The table lists the net spin moment per atom and formation energy of 17 crystals that contain manganese, all calculated with PBE in VASP.

```
crystal      structure  net moment per atom (μB)  formation energy (eV/atom)
MnHgS2              Cm                     0.000                      −0.351
MnNiIrSn7         Fmm2                     0.000                      −0.076
Ba2MnIr4Ge4       Cmcm                     0.000                      −0.488
Zr2Mn3Ge          Ama2                     0.000                      −0.357
Hf5MnBi2        I4/mcm                     0.000                      −0.174
V6Mn7Ga13         R-3m                     0.205                      −0.143
MnB8C6            Imma                     0.263                       0.483
Lu2Mn3B2P4        Cmmm                     0.279                      −0.530
Mn4MoSiC        Cmc2_1                     0.339                      −0.215
BaCa2MnAs3        Pnma                     0.571                      −0.894
YMnSe3        P6_3/mmc                     0.801                      −1.073
Sc2Mn12P7          P-6                     0.904                      −0.720
Ti2MnCo3          Pmma                     0.980                      −0.299
LiMnF3          P6_322                     1.000                      −2.582
MnCoSb           F-43m                     1.185                      −0.085
Mn2Ir2SiSn      Pmn2_1                     1.251                      −0.227
MnCo7             Cmm2                     1.713                       0.057
```

In this table, the net spin moment per atom and the formation energy show no clear relation. A mean net spin moment per atom of 1.293 μB holds for the 3 crystals that contain cobalt, against 0.401 μB for the rest.